# Computed density and volume per atom of crystals that contain silver

Calculated values (AM05, SIESTA) of the density and volume per atom are listed for 13 crystals that contain silver.

```
crystal                    density (g/cm³)  volume per atom (Å³)
TiAgPtRu (F-43m)                      12.5                 14.98
AgPd (P4/mmm)                         11.4                 15.54
Ni2AgRh (P3m1)                        10.5                 12.96
Ni3Ag3Sn2 (Pmm2)                       9.9                 15.48
ZnAg (CsCl type)                       9.6                 15.01
LiZnAg2 (P4/mmm)                       8.1                 14.83
Zr3Ag (Cu3Au type)                     7.7                 20.63
InAgO2 (R-3m)                          7.0                 15.02
AgNbO3 (cubic perovskite)              6.7                 12.41
Al2Ni2CuAg (Amm2)                      6.4                 14.93
Sr2AgO4 (I4/mmm)                       5.6                 14.63
In2CuAgSe4 (I-4)                       5.6                 26.59
AgAsO2 (C2)                            5.4                 16.65
```

Of all entries, In2CuAgSe4 has the largest volume per atom and AgNbO3 the smallest: 26.59 Å³ and 12.41 Å³. No clear link between volume per atom and density is visible here. Density is the mean atomic mass divided by the volume per atom. With mass in u and volume in Å³, multiplying by 1.6605 gives g/cm³. Though TiAgPtRu and Al2Ni2CuAg differ little in volume per atom (14.98 Å³ against 14.93 Å³), their densities differ clearly (12.5 g/cm³ against 6.4 g/cm³).